The table below lists the bulk modulus, Young's modulus and mean nearest-neighbour distance of 15 crystals that contain scandium, all calculated with PET-OMAD-S in UPET.

```json
[
  {"crystal": "Sc2HfN3", "structure": "Immm", "bulk modulus (GPa)": 211, "Young's modulus (GPa)": 414, "mean nearest-neighbour distance (Å)": 2.2244},
  {"crystal": "Sc10GaInN12", "structure": "C2/m", "bulk modulus (GPa)": 196, "Young's modulus (GPa)": 334, "mean nearest-neighbour distance (Å)": 2.2064},
  {"crystal": "YScAlGaN4", "structure": "P2/m", "bulk modulus (GPa)": 176, "Young's modulus (GPa)": 299, "mean nearest-neighbour distance (Å)": 2.0744},
  {"crystal": "YSc3GaInN6", "structure": "Cm", "bulk modulus (GPa)": 177, "Young's modulus (GPa)": 242, "mean nearest-neighbour distance (Å)": 2.1951},
  {"crystal": "Y3Sc2GaN6", "structure": "P3m1", "bulk modulus (GPa)": 180, "Young's modulus (GPa)": 238, "mean nearest-neighbour distance (Å)": 2.3006},
  {"crystal": "Sc2V2AlGaAs2", "structure": "Pm", "bulk modulus (GPa)": 115, "Young's modulus (GPa)": 152, "mean nearest-neighbour distance (Å)": 2.5519},
  {"crystal": "Sc4NiPd3Sb4", "structure": "P-43m", "bulk modulus (GPa)": 103, "Young's modulus (GPa)": 127, "mean nearest-neighbour distance (Å)": 2.6617},
  {"crystal": "Sc2AlNi3", "structure": "P-3m1", "bulk modulus (GPa)": 124, "Young's modulus (GPa)": 119, "mean nearest-neighbour distance (Å)": 2.5804},
  {"crystal": "Sc4SbAs3", "structure": "Pm-3m", "bulk modulus (GPa)": 80, "Young's modulus (GPa)": 112, "mean nearest-neighbour distance (Å)": 2.7626},
  {"crystal": "ScPt", "structure": "CsCl type", "bulk modulus (GPa)": 137, "Young's modulus (GPa)": 111, "mean nearest-neighbour distance (Å)": 2.8220},
  {"crystal": "MgSc2AlAg4", "structure": "P4/mmm", "bulk modulus (GPa)": 87, "Young's modulus (GPa)": 82, "mean nearest-neighbour distance (Å)": 2.8376},
  {"crystal": "ScCd", "structure": "CsCl type", "bulk modulus (GPa)": 70, "Young's modulus (GPa)": 78, "mean nearest-neighbour distance (Å)": 3.0173},
  {"crystal": "Sc3AlPb", "structure": "Pm-3m", "bulk modulus (GPa)": 51, "Young's modulus (GPa)": 78, "mean nearest-neighbour distance (Å)": 2.7386},
  {"crystal": "Sc2GeTe4", "structure": "Cccm", "bulk modulus (GPa)": 48, "Young's modulus (GPa)": 72, "mean nearest-neighbour distance (Å)": 2.8850},
  {"crystal": "MgSc", "structure": "CsCl type", "bulk modulus (GPa)": 47, "Young's modulus (GPa)": 60, "mean nearest-neighbour distance (Å)": 3.0850}
]
```

The largest mean nearest-neighbour distance in the table belongs to MgSc (3.0850 Å), and the smallest to YScAlGaN4 (2.0744 Å). Taken as a whole, the entries with a larger mean nearest-neighbour distance show a lower Young's modulus in most cases.

A case that does not fit is the comparison of Sc2HfN3 (mean nearest-neighbour distance 2.2244 Å, Young's modulus 414 GPa) with YScAlGaN4 (mean nearest-neighbour distance 2.0744 Å, Young's modulus 299 GPa), where the larger mean nearest-neighbour distance is accompanied by a higher Young's modulus. Although their mean nearest-neighbour distances are almost equal, at 2.2244 Å and 2.1951 Å, Sc2HfN3 and YSc3GaInN6 differ markedly in Young's modulus: 414 GPa against 242 GPa. Not every crystal considered here is necessarily one that can be made, and calculations of this kind do not settle the question. Some exist only on paper.